### Crystals that contain vanadium: elastic constant C33 and density

For 12 crystals that contain vanadium I give here the elastic constant C33 and density. The values come from my own calculations with PET-OMat-S, run in UPET. Some of these crystals exist only on paper, and calculations like these do not show whether all of them can be made.

| crystal | structure | C33 (GPa) | density (g/cm³) |
|---|---|---|---|
| KVSe2 | R3m | 82 | 4.28 |
| ZrVHg | I4mm | 137 | 9.92 |
| TaVGe2 | R-3m | 170 | 9.19 |
| TiVSi | R3m | 188 | 4.47 |
| Hf2V | P-3m1 | 190 | 11.46 |
| Ba2VBiO6 | I4/m | 223 | 6.87 |
| V2GaNiN | P4/mmm | 266 | 6.91 |
| Ti2VMoSi8 | P4/mmm | 286 | 4.70 |
| Nb2VSi5Ge | I4mm | 306 | 5.71 |
| VCo2 | CdI2 type | 338 | 8.16 |
| VCr5C4 | P-3m1 | 385 | 6.08 |
| ZrTi4V2N7 | R3m | 422 | 5.89 |

The highest density in the table belongs to Hf2V (11.46 g/cm³), the lowest to KVSe2 (4.28 g/cm³). The density does not follow the elastic constant C33 in any clear way here.